The following table gives the calculated density and mean nearest-neighbour distance for each of 7 crystals of space group R3m that contain tellurium. All values were obtained with PET-OMat-S+D3(BJ) in UPET.

| crystal | density (g/cm³) | mean nearest-neighbour distance (Å) |
|---|---|---|
| Al2TeSe | 4.0 | 2.5516 |
| Ga2TeSe | 5.3 | 2.5166 |
| In2TeSe | 5.6 | 2.7568 |
| ZnTe | 5.7 | 2.6357 |
| BiSb3Te3S3 | 6.2 | 2.8441 |
| CdHgTeS | 6.5 | 2.6168 |
| BiSbTeSe2 | 7.0 | 2.9073 |

Among these crystals, BiSbTeSe2 has the highest density and Al2TeSe the lowest. A higher density is generally accompanied by a larger mean nearest-neighbour distance in this table.

One exception is CdHgTeS. Its density of 6.5 g/cm³ exceeds the 5.6 g/cm³ of In2TeSe, while its mean nearest-neighbour distance, at 2.6168 Å, is smaller than that of In2TeSe, at 2.7568 Å. The series Al2TeSe 4.0 g/cm³, Ga2TeSe 5.3 g/cm³, In2TeSe 5.6 g/cm³ differs only in one element, taken from successive rows of the same group. Along it, the density increases throughout. Whether each of these crystals can be made is not settled by calculations of this kind. Some of them exist only on paper.